Mean nearest-neighbour distance, density and formation energy of crystals that contain germanium, calculated values

Using CP2K with optB88-vdW, the mean nearest-neighbour distance, density and formation energy were calculated for 19 crystals that contain germanium, and the results are collected below. The mean atomic mass is not a calculated result but follows directly from the chemical formula.

```
crystal,structure,mean nearest-neighbour distance (Å),density (g/cm³),formation energy (eV/atom),mean atomic mass (u)
BaGeCl4,P4/nmm,2.751,3.56,-1.958,59
Si4GeC5,R3m,1.904,3.63,0.554,25
MgGeN2,R3m,1.904,4.14,-0.504,31
CsGeI2Br,Pmmm,3.148,4.47,-1.271,108
Ca3LaGe8,P-4m2,2.729,4.65,-0.457,70
GeSnSeS,Pm,2.628,4.80,-0.451,76
GeSnTeSe,R3m,2.894,5.56,-0.300,99
GeSn5N8,Pm,2.004,5.62,0.230,56
Si3Ge5Pb3C,P3m1,2.448,5.88,0.419,90
GeSn6C7,R3m,1.985,6.11,1.097,62
Ge2BiSb3Te8,R3m,3.051,6.16,-0.148,124
ZnGe4PbN2,P-6m2,2.442,6.61,0.305,74
Ta3Si3Ge5C,P3m1,2.344,6.73,0.374,84
HfSiGeN4,Cm,1.859,7.17,-0.867,48
Zr3HfSi2Ge2,Pm,2.673,7.36,-0.751,82
VWSi3Ge,Cm,2.603,7.73,-0.066,65
V2W2Si5Ge3,Pm,2.588,8.02,-0.026,69
TiPtSiGe,P2_1,2.556,8.65,-0.484,86
Pt4Si3Ge5,P-43m,2.593,9.26,-0.236,102
```

Of all entries, the mean nearest-neighbour distance is largest for CsGeI2Br, at 3.148 Å, and smallest for HfSiGeN4, at 1.859 Å. In general, the mean atomic mass is higher where the mean nearest-neighbour distance is larger, although the trend is not strict. BaGeCl4 and Si3Ge5Pb3C run against this tendency. The mean nearest-neighbour distance of BaGeCl4 is larger (2.751 Å against 2.448 Å), yet its mean atomic mass is lower (59 u against 90 u).